**Crystals of space group P3m1 that contain magnesium: band gap and formation energy**

Calculations with PBE, performed in Quantum ESPRESSO 7.5, yield the band gap and formation energy of the 6 crystals of space group P3m1 that contain magnesium listed below. Unlike the other columns, the mean atomic mass is obtained from the formula and not from calculation.

<table>
<tr><th>crystal</th><th>mean atomic mass (u)</th><th>band gap (eV)</th><th>formation energy (eV/atom)</th></tr>
<tr><td>MgAl2GeC</td><td>33</td><td>0.000</td><td>0.15</td></tr>
<tr><td>SrCa3Mg8</td><td>34</td><td>0.000</td><td>-0.11</td></tr>
<tr><td>Mg6TeS5</td><td>36</td><td>1.287</td><td>-1.31</td></tr>
<tr><td>Mg2Cd2HgSe5</td><td>87</td><td>0.254</td><td>-0.78</td></tr>
<tr><td>MgZn3Te4</td><td>91</td><td>1.200</td><td>-0.55</td></tr>
<tr><td>Mg2Pb4SeS5</td><td>93</td><td>1.322</td><td>-0.69</td></tr>
</table>

A higher mean atomic mass goes, as a rule, with a larger band gap. An exception is Mg2Cd2HgSe5 compared with Mg6TeS5. Although Mg2Cd2HgSe5 has the higher mean atomic mass, 87 u against 36 u, its band gap of 0.254 eV is smaller than the 1.287 eV of Mg6TeS5.